Point defects in crystals that contain scandium: defect formation energy and gap between filled and empty levels

Here we turn to 7 point defects in crystals that contain scandium, whose defect formation energy and gap between filled and empty levels were calculated with PBEsol. All calculations were made in GPAW, and the table below sets out the results.

| crystal | crystal structure | defect | defect formation energy (eV) | gap between filled and empty levels (eV) |
|---|---|---|---|---|
| ScAl2InO6 | P-3m1 | O vacancy (site 1 of 3), cell of 29 atoms | 6.6 | 0.365 |
| LuScSi2O7 | C2 | O vacancy (site 4 of 4), cell of 32 atoms | 5.8 | 2.784 |
| YSc2In2N5 | R-3m | In-on-Sc antisite, cell of 30 atoms | 4.5 | 1.653 |
| YScTa2O8 | P2 | Sc interstitial, cell of 25 atoms | 2.4 | 0.000 |
| YSc2AlO6 | Cm | Al-on-Sc antisite (site 2 of 2), cell of 30 atoms | 1.8 | 3.861 |
| ScAlCu2O4 | C2/m | Al-on-Sc antisite, cell of 32 atoms | 1.3 | 1.968 |
| MgSc2Se4 | spinel | Se interstitial, cell of 29 atoms | 0.9 | 0.823 |

The gap between filled and empty levels and the defect formation energy do not appear to be related in any clear way for these crystals. The largest gap between filled and empty levels in the table belongs to the Al-on-Sc antisite in YSc2AlO6 (3.861 eV), the smallest to the Sc interstitial in YScTa2O8 (0.000 eV).

Here the defects carry no charge, and atoms added or removed are exchanged with the pure elements.